Shear modulus, density and transverse speed of sound: results for crystals that contain lithium

This table holds shear modulus, density and transverse speed of sound for 7 crystals that contain lithium. The calculations used PBE+D3(BJ) as implemented in CP2K 2026.2.

```
crystal,structure,shear modulus (GPa),density (g/cm³),transverse speed of sound (km/s)
LiIn2CuTe4,I-4,16,5.4,1.7
Ca2LiGa,Heusler,24,2.6,3.0
LiAgS,half-Heusler,19,4.8,2.0
LiCl,rock salt,28,2.2,3.6
K3LiI4,Pm-3m,8,3.3,1.5
LiAgTe,half-Heusler,13,5.8,1.5
LiAgSe,half-Heusler,17,5.6,1.7
```

Across the table, the density ranges from 2.2 g/cm³ for LiCl to 5.8 g/cm³ for LiAgTe. Where the transverse speed of sound is higher, the density is usually lower. The trend fails for LiIn2CuTe4 and K3LiI4. LiIn2CuTe4 has the higher transverse speed of sound of the two, 1.7 km/s against 1.5 km/s. Still, its density is higher, at 5.4 g/cm³ against 3.3 g/cm³. Crystals that contain silver (3 of them) average 5.4 g/cm³ in density, the rest 3.4 g/cm³.